### Calculated values: density of states near the Fermi level and work function of films with (100) faces

Below are 11 films with (100) faces with their density of states near the Fermi level and work function. The values come from calculations with AM05, run in SIESTA. The structures were not relaxed with the method used here. They were relaxed with PBE first.

```
crystal,crystal structure,film,DOS within 0.2 eV of the Fermi level (states/eV per atom),work function (eV)
TiVO4(100),Cmmm,6.5 Å,0.240,5.4
V2SeO3(100),–,"9 Å, Se at the surface",0.462,5.1
Co2SeC(100),Pmn2_1,4.2 Å,1.060,4.8
Ni2SiGe(100),Pmn2_1,8.5 Å,0.482,4.4
NiPdSiGe(100),Pmn2_1,6.8 Å,0.372,4.4
CoNiCuMo(100),I-4m2,7.2 Å,1.042,4.3
ZrNiP2(100),P4/nmm,3.6 Å,0.481,4.2
GaIn5Pt3(100),I-4m2,6.8 Å,0.463,4.1
FeCoPd(100),I4mm,7.0 Å,0.963,4.0
Ti2SiC(100),P2_1/m,9.3 Å,0.756,3.2
Y2AlGe2Sn(100),C2/m,20.8 Å,0.427,2.5
```

No clear link between density of states near the Fermi level and work function appears in these data. The work function ranges from 2.5 eV for Y2AlGe2Sn(100) to 5.4 eV for TiVO4(100).